# Distance to the site's neighbours, substitution energy and change in volume per atom of iron-doped crystals

Listed here are 7 iron-doped crystals with their distance to the site's neighbours, substitution energy and change in volume per atom, as calculated with r2SCAN in VASP 6.6.1.

```
crystal	crystal structure	defect	mean distance to neighbours (Å)	substitution energy (eV)	change in volume (%)
NbCuWMo	F-43m	Fe-doped, cell of 32 atoms	2.6860	-0.670	-0.1
PtIrMo6	Pm-3	Fe-doped, cell of 32 atoms	2.7394	0.464	-0.4
ScNi2	cubic Laves	Fe-doped, cell of 24 atoms	2.4012	0.602	0.9
Ta2Ni	I4/mcm	Fe-doped, cell of 24 atoms	2.5741	0.744	-0.1
InP	zinc blende	Fe-doped, cell of 32 atoms	2.3664	1.345	-1.6
HfSn3O8	Pmmm	Fe-doped, cell of 24 atoms	1.9469	2.708	-2.7
Zr2HfTiO8	I-4	Fe-doped, cell of 48 atoms	1.7750	7.663	-0.3
```

On the whole, the substitution energy is lower where the distance to the site's neighbours is larger. Fe-doped PtIrMo6 has a larger distance to the site's neighbours than Fe-doped NbCuWMo (2.7394 Å against 2.6860 Å), yet its substitution energy is higher: 0.464 eV against −0.670 eV.

The defects are neutral, and their energies are for atoms exchanged with the pure elements.